This table covers 6 crystals that contain potassium. Their density, elastic constant C12 and elastic constant C11 were calculated in UPET at the PET-OMAD-S+D3(BJ) level.

| crystal | structure | density (g/cm³) | C12 (GPa) | C11 (GPa) |
|---|---|---|---|---|
| CsKPtF6 | F-43m | 5.11 | 15 | 29.75 |
| CsKPdF6 | F-43m | 4.20 | 14 | 29.32 |
| KAuCl4 | I4/mcm | 3.95 | 14 | 23.27 |
| CsKNiF6 | F-43m | 3.83 | 16 | 31.64 |
| K2BaS2 | P-3m1 | 3.08 | 23 | 50.41 |
| KMgScN2 | P-4m2 | 2.50 | 63 | 132.10 |

- Of all entries, KMgScN2 has the highest elastic constant C11, at 132.10 GPa, and KAuCl4 the lowest, at 23.27 GPa.
- On the whole, entries whose elastic constant C12 is higher also show a higher elastic constant C11.
- Moving one element down its group does not shift the elastic constant C11 consistently: CsKNiF6 31.64 GPa, CsKPdF6 29.32 GPa, CsKPtF6 29.75 GPa.